### Results for crystals of three elements: Young's modulus and volume per atom

Below are the calculated Young's modulus and volume per atom of 8 crystals of three elements. The calculations used PBE as implemented in GPAW 26.7.0.

```
crystal,Young's modulus (GPa),volume per atom (Å³)
ZnGeP2 (I-42d),120,20.555
Na3Li3Sb2 (P3m1),28,24.858
MgCdTe2 (R3m),35,35.101
InCuTe2 (P4/mmm),68,25.837
LiGaS2 (I-42d),56,20.745
ZnCd2Se3 (P3m1),47,27.498
CaSb2O6 (Fm-3m),256,13.441
Mg3ZnSe4 (Pm-3m),98,20.482
```

The volume per atom ranges from 13.441 Å³ for CaSb2O6 to 35.101 Å³ for MgCdTe2. As a rule, though not without exceptions, the volume per atom is smaller for crystals whose Young's modulus is higher. The comparison of ZnCd2Se3 with Na3Li3Sb2 runs against the tendency: the Young's modulus of ZnCd2Se3 is higher (47 GPa against 28 GPa), whereas its volume per atom is larger (27.498 Å³ against 24.858 Å³).